### The electron affinity and band gap of films with (010) faces that contain tellurium

The following table contains the electron affinity and band gap of 13 films with (010) faces that contain tellurium. These values were obtained by calculation with PBE, run in SIESTA 5.4.2.

```
crystal	crystal structure	film	electron affinity (eV)	band gap (eV)
Bi2Sb2Te3Se3(010)	Cm	6.3 Å	4.62	0.183
Sb2Te2Se(010)	Pm	10.5 Å	4.47	0.302
TlAgTe(010)	Pnma	4.9 Å	3.03	0.598
Ag2Te(010)	P2_1/c	9.1 Å	4.04	0.666
Pt3Te4Se2(010)	Cm	4.0 Å	4.21	0.777
Ge2BiSbTe5(010)	Cm	6.2 Å	3.69	0.838
Ge2TeS(010)	Cm	6.0 Å	4.13	0.854
Pb3TeSeS(010)	Imm2	9.5 Å	3.69	0.884
BiSb3Te4Se2(010)	Cm	4.2 Å	3.48	1.485
InCuTe2(010)	C2/m	4.1 Å	3.56	1.682
MgZnCd2Te4(010)	Cm	6.9 Å	3.40	1.886
Mg2Cd3Te4Se(010)	Cm	9.2 Å	3.63	1.960
Na2Au2TeSe(010)	Amm2	9.3 Å	2.89	2.107
```

No crystal in the table exceeded Na2Au2TeSe(010) in band gap (2.107 eV), and none fell below Bi2Sb2Te3Se3(010) (0.183 eV). On the whole, where the electron affinity was larger, the band gap was smaller. This tendency did not hold for Pb3TeSeS(010) and TlAgTe(010). Although Pb3TeSeS(010) had the larger electron affinity (3.69 eV against 3.03 eV), its band gap of 0.884 eV was larger than the 0.598 eV of TlAgTe(010).